## Calculated Poisson's ratio and minimum optical phonon frequency for crystals of space group C2/m that contain copper

Using VASP 6.6.1 with PBEsol, the Poisson's ratio and minimum optical phonon frequency were calculated for 12 crystals of space group C2/m that contain copper. The table shows the results.

| crystal | Poisson's ratio | min. optical phonon at Γ (cm⁻¹) |
|---|---|---|
| InCu7O4 | 0.4676 | 22.72 |
| Y2InCu3O6 | 0.3823 | 26.82 |
| Cs2CuAuO2 | 0.3602 | 30.59 |
| NaCu3S2 | 0.3504 | 37.82 |
| GaIn2Cu3O6 | 0.3614 | 56.53 |
| ScInCu2O4 | 0.3728 | 60.37 |
| Sr2CuAuO4 | 0.3376 | 61.58 |
| La2YCu3O6 | 0.3840 | 61.64 |
| ScGaCu2O4 | 0.3544 | 75.62 |
| ScAlCu2O4 | 0.3374 | 91.93 |
| Al5Cu | 0.3341 | 104.43 |
| AlInCu2O4 | 0.3460 | 104.65 |

The minimum optical phonon frequency ranges from 22.72 cm⁻¹ for InCu7O4 to 104.65 cm⁻¹ for AlInCu2O4. On the whole, the Poisson's ratio is lower where the minimum optical phonon frequency is higher. The tendency does not hold for La2YCu3O6 and Cs2CuAuO2: La2YCu3O6 has the higher minimum optical phonon frequency, 61.64 cm⁻¹ against 30.59 cm⁻¹, but a higher Poisson's ratio, 0.3840 against 0.3602.